This covers 10 films that contain manganese. The maximum atomic spin moment and density of states near the Fermi level in the table were all obtained from HSE06 calculations in the unnamed code. The atomic positions and cells were relaxed with PBEsol first, and the calculations here were run on those structures.

| crystal | crystal structure | film | max. spin moment of an atom (μB) | DOS within 0.2 eV of the Fermi level (states/eV per atom) |
|---|---|---|---|---|
| MnAl(101) | P4/mmm | 8.5 Å | 3.9 | 0.374 |
| Mn5Zn2Al3Co10(110) | – | 10 Å, Zn at the surface | 3.8 | 0.370 |
| Mn5Al3Co10Si2(110) | – | 10 Å, Si at the surface | 3.9 | 0.357 |
| Mn3Ga(10-10) | P6_3/mmc | 13.2 Å | 4.0 | 0.356 |
| Mn8N(111) | – | 8 Å, Mn at the surface | 4.0 | 0.234 |
| MnNi3(311) | Cu3Au type | 6.3 Å | 4.2 | 0.233 |
| MnAlCo2(110) | Heusler | 8.0 Å | 3.9 | 0.231 |
| Ti8Mn4C3O3(110) | – | 7 Å, Mn at the surface | 3.7 | 0.197 |
| Ba2TiMnSe6(10-10) | P-3m1 | 6.0 Å | 3.6 | 0.179 |
| Mn2GaCo(110) | F-43m | 8.0 Å | 4.0 | 0.129 |

The highest density of states near the Fermi level here belongs to MnAl(101), at 0.374 states/eV per atom. The lowest density of states near the Fermi level belongs to Mn2GaCo(110), at 0.129 states/eV per atom. There's no clear trend linking the density of states near the Fermi level to the maximum atomic spin moment among these crystals. Averaged over the 4 crystals that contain aluminium, the density of states near the Fermi level is 0.333 states/eV per atom, compared with 0.221 states/eV per atom for the others.